# Distance to the site's neighbours, maximum atomic spin moment, substitution energy and change in volume per atom for a set of vanadium-doped crystals

Table contents: distance to the site's neighbours, maximum atomic spin moment, substitution energy and change in volume per atom of 7 vanadium-doped crystals, from r2SCAN+D3(BJ) calculations performed with VASP 6.6.1.

```
crystal     crystal structure                     defect  mean distance to neighbours (Å)  max. spin moment of an atom (μB)  substitution energy (eV)  change in volume (%)
ZrPt2Se6                P-3m1  V-doped, cell of 36 atoms                           2.5852                             1.794                     2.485                  −2.7
ZrHf3Se3S5                 Cm  V-doped, cell of 24 atoms                           2.4865                             1.362                     2.933                  −2.1
SnS2                CdI2 type  V-doped, cell of 27 atoms                           2.4277                             1.191                    −0.550                  −2.1
TiSnS4                  P-3m1  V-doped, cell of 24 atoms                           2.4187                             1.173                     1.865                  −0.8
HfTiS4                   P3m1  V-doped, cell of 24 atoms                           2.4172                             1.173                     1.829                  −0.8
TiTe2               CdI2 type  V-doped, cell of 27 atoms                           2.7547                             1.969                     1.155                  −0.5
SiS2                CdI2 type  V-doped, cell of 27 atoms                           2.3639                             1.120                    −0.417                   0.4
```

Crystals with a larger distance to the site's neighbours tend to have a larger maximum atomic spin moment. The largest maximum atomic spin moment is found for V-doped TiTe2, the smallest maximum atomic spin moment for V-doped SiS2. All defects are neutral, and their energies refer to exchange of atoms with the pure elements.